## Table of work function and density of states near the Fermi level for films with (110) faces

The table lists work function and density of states near the Fermi level for 12 films with (110) faces, calculated with PBE in CP2K 2026.2. Before the calculations, each structure was relaxed using PBEsol.

```
crystal       crystal structure                     film  work function (eV)  DOS within 0.2 eV of the Fermi level (states/eV per atom)
MnRh(110)             CsCl type                   12.7 Å               4.280                                                        0.9
TaWMo2(110)             Heusler                    4.5 Å               4.638                                                        0.9
NbVN2(110)               Cmc2_1                    3.9 Å               2.794                                                        0.9
Hf2GaCd(110)                  –   9 Å, Ga at the surface               3.833                                                        0.9
TaMn2Al(110)            Heusler                    8.4 Å               4.673                                                        0.8
NbS2(110)                rutile                    8.5 Å               5.217                                                        0.7
AlNi(110)             CsCl type                    8.1 Å               4.671                                                        0.5
ZrN(110)              rock salt                    6.4 Å               2.860                                                        0.5
AlPt(110)                     –  13 Å, Al at the surface               4.943                                                        0.4
TaNbC2(110)              P4/mmm                    4.4 Å               3.321                                                        0.4
CuAu(110)                P4/mmm                   16.0 Å               4.992                                                        0.3
Hf2CN(110)               P4/mmm                    4.5 Å               2.535                                                        0.3
```

The density of states near the Fermi level and the work function do not follow each other in any clear way here. 3 entries contain nitrogen. Their work function averages 2.730 eV, compared with 4.508 eV for the others.